# Crystals of space group P4_2/mmc: lattice parameter c and Poisson's ratio

What follows is a table of 7 crystals of space group P4_2/mmc. The lattice parameter c and Poisson's ratio given for each were calculated in SevenNet with SevenNet-0.

```
crystal    c (Å)  Poisson's ratio
KSrHfBiO6   8.43           0.2344
KEuHfNbO6   8.21           0.2655
YPtBi       7.29           0.3927
HoPtBi      7.24           0.3934
GdPtBi      7.33           0.3939
LuPtBi      7.18           0.3946
MnInNi2     6.00           0.4052
```

Crystals with a larger lattice parameter c tend to have a lower Poisson's ratio, though the rule is not without exceptions. Compare GdPtBi with YPtBi. The lattice parameter c is 7.33 Å for GdPtBi and 7.29 Å for YPtBi, so that of GdPtBi is larger. Even so, the Poisson's ratio of GdPtBi, 0.3939, is higher than that of YPtBi, 0.3927. The Poisson's ratio spans a range from 0.2344 for KSrHfBiO6 up to 0.4052 for MnInNi2.